### Point defects in crystals that contain germanium: maximum atomic spin moment and density of states near the Fermi level

We calculated maximum atomic spin moment and density of states near the Fermi level for 11 point defects in crystals that contain germanium with PBEsol. VASP was used for all runs. The results are listed below.

\begin{tabular}{lrrrr}
\hline
crystal & crystal structure & defect & max. spin moment of an atom (μB) & DOS within 0.4 eV of the Fermi level (states/eV per atom) \\
\hline
Sr2Ni2SiGe & Pmm2 & 25\% Fe & 1.85 & 0.818 \\
Mn3Ge & Cu3Au type & 12.5\% Si & 1.71 & 1.081 \\
GeFe2O4 & spinel & Fe vacancy, cell of 27 atoms & 3.75 & 0.337 \\
FeCo2Ge & Heusler & Si-doped, cell of 32 atoms & 2.76 & 1.149 \\
VGe3 & Pm-3n & 12.5\% Hf & 1.49 & 0.689 \\
Fe6Ge2B & P-62m & Ge vacancy, cell of 26 atoms & 2.35 & 0.743 \\
Co4SiGe & Pmc2\_1 & Co-on-Si antisite, cell of 24 atoms & 1.72 & 1.026 \\
WSiGe & Amm2 & 25\% Mn & 0.87 & 0.284 \\
MnAlGe & P4/nmm & Mn vacancy, cell of 23 atoms & 2.21 & 0.482 \\
Ni2Pd2SiGe3 & Pm & 12.5\% Mn, +3\% biaxial strain in the (001) plane & 1.96 & 0.344 \\
FeNi2Ge & P4/mmm & 25\% Bi & 2.10 & 0.944 \\
\hline
\end{tabular}

The maximum atomic spin moment does not follow the density of states near the Fermi level in any clear way in these data.